Band gaps of crystals of space group Cm: calculated values

Listed below are 14 crystals of space group Cm together with their band gaps. These quantities were computed with HSE06, and the calculations were run in VASP. Structural relaxation preceded these calculations and was performed with r2SCAN. The column for mean atomic mass is derived from the composition of each crystal rather than from the calculations.

| crystal | band gap (eV) | mean atomic mass (u) |
|---|---|---|
| HfSi2SnO8 | 4.88 | 40 |
| Al3InN4 | 3.52 | 31 |
| BaSrTi2O6 | 3.47 | 42 |
| ZrTi2Pb3O9 | 3.43 | 64 |
| CuAg2Se2C3SN3 | 3.06 | 46 |
| Mg4BeCdTe6 | 2.99 | 82 |
| Al4As3P | 2.40 | 45 |
| Al2GaAs2P | 2.10 | 51 |
| Y2AlIn3N6 | 1.41 | 53 |
| B2SbAs | 1.28 | 55 |
| TaNbN2 | 0.97 | 75 |
| AlIn2PN2 | 0.55 | 53 |
| AlGaW2S8 | 0.49 | 60 |
| GaIn4Sb3P2 | 0.26 | 96 |

A larger band gap is, for the most part, accompanied by a lower mean atomic mass. Mg4BeCdTe6 and AlIn2PN2 do not follow the tendency. The band gap is 2.99 eV for Mg4BeCdTe6 and 0.55 eV for AlIn2PN2, so larger for Mg4BeCdTe6, while the mean atomic mass of Mg4BeCdTe6 (82 u) is higher than that of AlIn2PN2 (53 u). A further exception is found for ZrTi2Pb3O9 and Al2GaAs2P: ZrTi2Pb3O9 has the larger band gap of the two (3.43 eV against 2.10 eV), yet its mean atomic mass of 64 u is higher than that of Al2GaAs2P (51 u). The band gap ranges from 0.26 eV for GaIn4Sb3P2 to 4.88 eV for HfSi2SnO8. Taken as a group, the 3 crystals that contain oxygen reach a mean band gap of 3.93 eV. The mean for the rest of the table is 1.73 eV.